The band gaps of crystals of space group P2 from calculation

We calculated the band gaps of 9 crystals of space group P2 with LDA in SIESTA 5.4.2. The table collects the results. The structures had been relaxed with r2SCAN before these calculations. The mean atomic mass is not computed but derived from the chemical formula. Whether every crystal listed can be synthesized is not established by these calculations. Some are known only on paper.

\begin{tabular}{lrr}
\hline
crystal & band gap (eV) & mean atomic mass (u) \\
\hline
AgAu2PdSn16 & 0.00 & 125.38 \\
ZrHfSn2O8 & 2.89 & 52.93 \\
ZrHfSi2O8 & 3.07 & 37.82 \\
ZrHfCoNi3Si4 & 0.00 & 61.71 \\
ZrHfGe2O8 & 2.94 & 45.25 \\
ZrHfTi2O8 & 2.66 & 41.12 \\
Y2TaNbO8 & 3.47 & 48.30 \\
TiNbVSi6 & 0.00 & 40.03 \\
ZrTiVSi6 & 0.00 & 39.84 \\
\hline
\end{tabular}

For ZrHfSi2O8 3.07 eV, ZrHfGe2O8 2.94 eV, ZrHfSn2O8 2.89 eV, where only one element changes down a group, each step decreases the band gap. Across the table, the mean atomic mass gives no clear indication of the band gap. Averaged over the 5 crystals that contain oxygen, the band gap is 3.01 eV. The remaining crystals average 0.00 eV.